Crystals that contain lithium and their effective electron mass and band gap

The table below lists 13 crystals that contain lithium with their effective electron mass and band gap. All values were calculated with WC in FLEUR MaX-R8.1. The crystal structures had been relaxed with PBEsol before these calculations.

```
crystal    structure  electron mass (mₑ)  band gap (eV)
Li4AsCl         R-3m                0.21            0.3
Li2GaRhO4      P-3m1                0.40            0.5
Li4NCl          R-3m                0.42            1.7
RbLiS         P4/nmm                0.31            2.9
Li3ICl2       I4/mmm                0.43            4.4
Li2TaSbO6         R3                0.70            3.1
NaLi2As      Heusler                0.29            1.1
Na4LiF5         R-3m                0.62            6.4
LiYS2           R-3m                0.43            1.7
LiF        rock salt                0.88            9.1
Na3Li2F5        R-3m                0.67            6.9
NaLi2Sb       P6_3mc                0.34            0.8
NaLiS2      P6_3/mmc                0.37            0.9
```

The band gap ranges from 0.3 eV for Li4AsCl up to 9.1 eV for LiF. If you compare pairs of crystals, the one with the larger band gap mostly also has the larger effective electron mass. The tendency does not hold for RbLiS and Li2GaRhO4. The band gap of RbLiS is 2.9 eV and that of Li2GaRhO4 is 0.5 eV, but the effective electron mass of RbLiS (0.31 mₑ) is smaller than that of Li2GaRhO4 (0.40 mₑ). Averaged over the 3 crystals that contain fluorine, the band gap is 7.5 eV, compared with 1.7 eV for the rest. Measured band gaps are usually larger than those calculated with WC.